# Computed entropy at 298 K and lattice parameter a across crystals of space group R3m that contain selenium

Collected here are the entropy at 298 K and lattice parameter a of 12 crystals of space group R3m that contain selenium, as obtained from PBEsol calculations in VASP.

| crystal | entropy at 298 K (J/(K·mol of atoms)) | a (Å) |
|---|---|---|
| Hg2TeSe | 51.6 | 4.48 |
| SnPbTeSe | 50.5 | 4.38 |
| CdPbTeSe | 50.3 | 4.28 |
| GePbTeSe | 48.1 | 4.23 |
| Cd2TeSe | 45.1 | 4.45 |
| MgPbTeSe | 44.7 | 4.21 |
| MgHgSe2 | 41.4 | 4.29 |
| ZnCdSe2 | 39.7 | 4.13 |
| Zn2TeSe | 38.6 | 4.15 |
| MgCdSe2 | 37.8 | 4.26 |
| ZnCdSeS | 36.7 | 4.02 |
| MgZnSe2 | 34.7 | 4.08 |

At one end of the range lies Hg2TeSe, with an entropy at 298 K of 51.6 J/(K·mol of atoms). At the other lies MgZnSe2, with 34.7 J/(K·mol of atoms). Where the entropy at 298 K is higher, the lattice parameter a is mostly larger too. Compared with MgHgSe2, GePbTeSe has the higher entropy at 298 K (48.1 J/(K·mol of atoms) against 41.4 J/(K·mol of atoms)). Even so, its lattice parameter a is smaller: 4.23 Å against 4.29 Å. The 7 crystals that contain tellurium have a mean entropy at 298 K of 47.0 J/(K·mol of atoms), the others one of 38.1 J/(K·mol of atoms). Replacing one element by the next one down its group, as in MgZnSe2 34.7 J/(K·mol of atoms), MgCdSe2 37.8 J/(K·mol of atoms), MgHgSe2 41.4 J/(K·mol of atoms), raises the entropy at 298 K at each step.